Using PBEsol in Quantum ESPRESSO, we obtain the density of states near the Fermi level, outward shift of the neighbours, defect formation energy and maximum shift of a host atom of 10 tantalum vacancies. The table below lists the results.

```
crystal,crystal structure,defect,DOS within 0.4 eV of the Fermi level (states/eV per atom),mean outward shift of neighbours (Å),defect formation energy (eV),max. shift of a host atom (Å)
TaC,I4/mmm,"Ta vacancy, −1.6% biaxial strain in the (001) plane, cell of 31 atoms",0.308,0.0,3.0,0.1
Ta2NbIr,Heusler,"Ta vacancy, cell of 31 atoms",0.649,0.0,3.4,0.1
TaNiSi,half-Heusler,"Ta vacancy, cell of 23 atoms",0.398,0.0,-0.5,0.1
TaWMo2N4,P3m1,"Ta vacancy, cell of 31 atoms",0.338,0.0,0.8,0.1
ZrTa3C4,Pm-3m,"Ta vacancy, cell of 31 atoms",0.258,0.1,5.2,0.1
TaWN2,Pmm2,"Ta vacancy, cell of 31 atoms",0.265,0.1,0.2,0.1
TaW6Mo,P2/m,"Ta vacancy, cell of 31 atoms",0.507,-0.1,4.0,0.1
Ta,bcc,"Ta vacancy, cell of 31 atoms",1.181,-0.1,3.0,0.1
TaNb4N5,P-6m2,"Ta vacancy, cell of 39 atoms",0.222,0.1,3.9,0.2
TaVO4,Cmmm,"Ta vacancy, cell of 23 atoms",0.287,0.2,4.4,0.3
```

The Ta vacancy in Ta has the highest density of states near the Fermi level in the table, 1.181 states/eV per atom, and the Ta vacancy in TaNb4N5 has the lowest, 0.222 states/eV per atom. In most cases, a crystal with a higher density of states near the Fermi level has a smaller outward shift of the neighbours. The tendency does not hold for the Ta vacancy in TaVO4 and the Ta vacancy in ZrTa3C4. With 0.287 states/eV per atom against 0.258 states/eV per atom, the Ta vacancy in TaVO4 has the higher density of states near the Fermi level, yet its outward shift of the neighbours is larger: 0.2 Å against 0.1 Å. Defect energies refer to neutral defects, with atoms exchanged with the pure elements.